Crystals of three elements: calculated volume per atom and density

Below we give the volume per atom and density for 13 crystals of three elements, as calculated with PET-MAD-S 1.6 in UPET 0.3.1. We derive the mean atomic mass from each formula, independently of the calculations.

```
crystal,structure,volume per atom (Å³),density (g/cm³),mean atomic mass (u)
V2NO,P4/mmm,8.79,6.228,33
Zr3GeO8,I-42m,10.99,5.971,40
GaAlP2,Pm,20.38,3.232,40
MgBeSe2,R-3m,17.71,4.484,48
CaWO4,I4_1/a,13.02,6.118,48
HfTiO4,I4_1md,11.47,7.004,48
GeSn2N4,I-42d,13.61,6.382,52
Hf3MoN4,Cmmm,11.23,12.708,86
Mg3Hg2Se5,I-4m2,27.72,5.206,87
LiInTe2,P3m1,32.84,4.765,94
Ga6InSb7,R3m,29.78,5.519,99
AlW3C2,P6_3/mmc,12.36,13.495,100
Zn3Cd4Te7,Imm2,32.20,5.670,110
```

A larger volume per atom mostly goes with a lower density in this set. Compared with V2NO, AlW3C2 has a larger volume per atom (12.36 Å³ against 8.79 Å³), yet a higher density (13.495 g/cm³ against 6.228 g/cm³), contrary to the trend. AlW3C2 takes up more volume per atom than V2NO yet has the higher density. The reason is the mean atomic mass, 100 u for AlW3C2 against 33 u for V2NO, because density is this mass divided by the volume per atom. Zn3Cd4Te7 and MgBeSe2 form another exception. Zn3Cd4Te7 has the larger volume per atom (32.20 Å³ versus 17.71 Å³), yet its density is higher (5.670 g/cm³ versus 4.484 g/cm³). The mean atomic mass of Zn3Cd4Te7 is 110 u, compared with 48 u for MgBeSe2. This heavier average mass outweighs the larger volume per atom of Zn3Cd4Te7 and makes it denser than MgBeSe2, as density equals mean atomic mass over volume per atom.